Listed here are 7 crystals of space group Pmmn together with their volume per atom and net spin moment per atom, which were obtained from PBE calculations in VASP 6.6.1. As for the mean atomic mass, it is fixed by the formula and does not depend on the calculations.

```
crystal,mean atomic mass (u),volume per atom (Å³),net moment per atom (μB)
Rb2KCoPb4,137,40.09,0.184
Zr3Mn2Ge6,74,17.11,0.360
K3NiSn4,81,35.54,0.000
V2Mn3Ga6,62,14.74,0.629
Rb3NiPb4,143,41.14,0.000
LaCrTl6Ni2,153,23.22,0.379
K6NiBi3Sb2,97,40.14,0.001
```

Crystals with a larger net spin moment per atom tend to have a smaller volume per atom. An exception is K6NiBi3Sb2: its net spin moment per atom (0.001 μB) is larger than that of K3NiSn4 (0.000 μB), yet its volume per atom, 40.14 Å³, is larger than that of K3NiSn4 (35.54 Å³). The 4 crystals that contain nickel have a mean net spin moment per atom of 0.095 μB, compared with 0.391 μB for the rest.